Below you'll find density of states near the Fermi level, density and formation energy for 10 crystals that contain nickel. These are calculated values. I used the unnamed code with RPBE. The mean atomic mass is not a result of the runs. It comes from the formula.

| crystal | mean atomic mass (u) | DOS within 0.2 eV of the Fermi level (states/eV per atom) | density (g/cm³) | formation energy (eV/atom) |
|---|---|---|---|---|
| Al2NiRu (P4/mmm) | 53.43 | 0.36 | 6.7 | -0.683 |
| Ti2NiRu (P4/mmm) | 63.87 | 1.06 | 7.3 | -0.534 |
| Mg2Co3Ni3C2 (P-4m2) | 42.55 | 0.66 | 6.3 | -0.105 |
| Li2Co3Ni3C2 (P-4m2) | 39.08 | 0.72 | 6.1 | -0.022 |
| Ni2Ir3Ru (P3m1) | 132.52 | 1.41 | 16.2 | 0.041 |
| FeNi2Ir3 (P3m1) | 124.98 | 1.60 | 15.9 | 0.067 |
| Ni2CuIr3 (P3m1) | 126.27 | 1.33 | 15.6 | 0.092 |
| NiPt2Ru (P4/mmm) | 137.48 | 1.42 | 15.6 | 0.113 |
| Ni2AgIr3 (P3m1) | 133.65 | 1.29 | 15.5 | 0.180 |
| NiAg2Ru (P4/mmm) | 93.88 | 1.07 | 10.0 | 0.478 |

- There is a rough trend. A higher density mostly comes with a higher density of states near the Fermi level.
- Li2Co3Ni3C2 and Al2NiRu are a counterexample. With 6.7 g/cm³ against 6.1 g/cm³, Al2NiRu has the higher density. But its density of states near the Fermi level is lower: 0.36 states/eV per atom, against 0.72 states/eV per atom for Li2Co3Ni3C2.
- For density, Ni2Ir3Ru is at the top with 16.2 g/cm³. Li2Co3Ni3C2 is at the bottom with 6.1 g/cm³.